The table below lists density, formation energy and volume per atom for 10 crystals that contain gallium, calculated with PBEsol in VASP. Mean atomic mass comes directly from the chemical formula, not from the calculations.

```
crystal      structure  density (g/cm³)  mean atomic mass (u)  formation energy (eV/atom)  volume per atom (Å³)
AlGa6Sb4N3         R3m             5.63                  69.6                      0.1428                 20.52
GaCuTeSe          P3m1             5.85                  85.0                     -0.2782                 24.12
GaInP2            Aem2             4.53                  61.6                     -0.2903                 22.58
Zr2Ga           I4/mcm             7.08                  84.1                     -0.5087                 19.73
BaGa2As2        P2_1/c             5.61                  85.3                     -0.6443                 25.25
LuScGaAu         F-43m            10.14                 121.7                     -0.7044                 19.92
Y3AlGa3InN8       C222             6.46                  45.6                     -0.8176                 11.73
ScAlGaInS6          R3             3.85                  44.9                     -1.0120                 19.37
YSc2Ga2N5         I4mm             5.63                  38.8                     -1.1552                 11.45
Al4GaIn3O12         R3             5.94                  35.7                     -2.3942                  9.98
```

Formation energy generally follows volume per atom: crystals whose volume per atom is larger mostly have a higher formation energy. BaGa2As2 and AlGa6Sb4N3 run against this tendency. BaGa2As2 has the larger volume per atom, 25.25 Å³ against 20.52 Å³, yet its formation energy is lower: -0.6443 eV/atom against 0.1428 eV/atom.